For 13 crystals that contain nitrogen, the formation energies were calculated with SCAN+rVV10 using VASP, and the results are collected in the table below. The mean atomic mass requires no calculation. It is obtained from the formula of each crystal.

```
crystal              formation energy (eV/atom)  mean atomic mass (u)
Zr2Hf2C3N (R-3m)                          -1.36                  73.7
AlTlPN (Pmc2_1)                           -0.29                  69.1
Hf2CN4 (P-3m1)                            -1.40                  60.7
Zr2Mo2C3N (R-3m)                          -0.54                  53.0
CdHg2C3N6 (C2/m)                           0.30                  52.8
YN (P6_3/mmc)                             -1.97                  51.5
Zr2V2C3N (R-3m)                           -0.83                  41.8
AlGaPN (Pmc2_1)                           -0.72                  35.4
Al2InSi3C3N3 (P31m)                       -0.75                  27.6
ZnCN2 (R-3m)                              -0.15                  26.4
AlBPN (Pmc2_1)                            -0.46                  20.7
Al6C3N2 (R-3m)                            -0.70                  20.5
MgCN2 (R-3m)                              -0.85                  16.1
```

The formation energy ranges from -1.97 eV/atom for YN to 0.30 eV/atom for CdHg2C3N6. For the crystals considered here, the mean atomic mass and the formation energy vary largely independently of each other.